### Formation energies for a set of crystals that contain aluminium

For 10 crystals that contain aluminium I computed the formation energies with BLYP in VASP 6.6.1, and the results are collected in the table below. The mean atomic mass does not depend on the calculations at all, as it is fixed by the formula.

| crystal | structure | formation energy (eV/atom) | mean atomic mass (u) |
|---|---|---|---|
| ScAlO3 | Cc | -3.4539 | 24 |
| YAlO3 | Cc | -3.4813 | 33 |
| Al10WMo | P312 | -0.2064 | 46 |
| Al5W | P6_322 | -0.1705 | 53 |
| AlGaO3 | Cc | -2.5315 | 29 |
| Al3Ni | I4/mmm | -0.2263 | 35 |
| Al10WMo | P321 | -0.2065 | 46 |
| Al3Cu | I4/mmm | -0.0558 | 36 |
| TiAl | P4/mmm | -0.4107 | 37 |
| Al4C3 | R-3m | -0.3989 | 21 |

The formation energy spans from -3.4813 eV/atom for YAlO3 up to -0.0558 eV/atom for Al3Cu. On the whole, a higher mean atomic mass goes along with a higher formation energy in this set. This does not hold for YAlO3 and Al4C3: the mean atomic mass of YAlO3 is higher (33 u compared with 21 u), but its formation energy is lower, -3.4813 eV/atom against -0.3989 eV/atom. A further case that does not fit is Al10WMo (P321) compared with Al3Cu: even with the higher mean atomic mass of the two, 46 u against 36 u, Al10WMo (P321) shows a lower formation energy of -0.2065 eV/atom, while Al3Cu sits at -0.0558 eV/atom. Splitting the table, the 3 crystals that contain oxygen come to a mean formation energy of -3.1556 eV/atom, and the others to -0.2393 eV/atom.